We calculated distance to the site's neighbours and change in volume per atom for 11 point defects in crystals that contain gold with PBEsol in the unnamed plane-wave code, and the results are collected in the table below.

| crystal | crystal structure | defect | mean distance to neighbours (Å) | change in volume (%) |
|---|---|---|---|---|
| Ag3AuPb3Sb | Pmm2 | Zn-doped, cell of 32 atoms | 3.3123 | -3.87 |
| AgAuTe4 | P2/c | Pb-doped, cell of 24 atoms | 3.0868 | 1.15 |
| TiAu | P4/nmm | 25% Ag | 2.9670 | -0.13 |
| Au5Sn | R32 | Ir-doped, cell of 24 atoms | 2.8939 | -0.86 |
| In2Au | antifluorite | 3.12% Ag | 2.8927 | -0.32 |
| Ag2Au7 | P-31m | Cd-doped, cell of 27 atoms | 2.8824 | 0.48 |
| AuSn2 | Pbca | Sb-doped, cell of 24 atoms | 2.8219 | 0.16 |
| In2AuSb3 | Imm2 | Ge-doped, cell of 30 atoms | 2.6743 | -1.00 |
| AuSn | NiAs type | 4.17% Si | 2.6217 | -1.16 |
| Cu3Au | Cu3Au type | Pd-doped, cell of 32 atoms | 2.6001 | -0.67 |
| Al2Au | antifluorite | Cu-doped, cell of 48 atoms | 2.4958 | -0.78 |

We could not find any clear link between distance to the site's neighbours and change in volume per atom in these results. For distance to the site's neighbours, the range runs from 2.4958 Å for Cu-doped Al2Au up to 3.3123 Å for Zn-doped Ag3AuPb3Sb.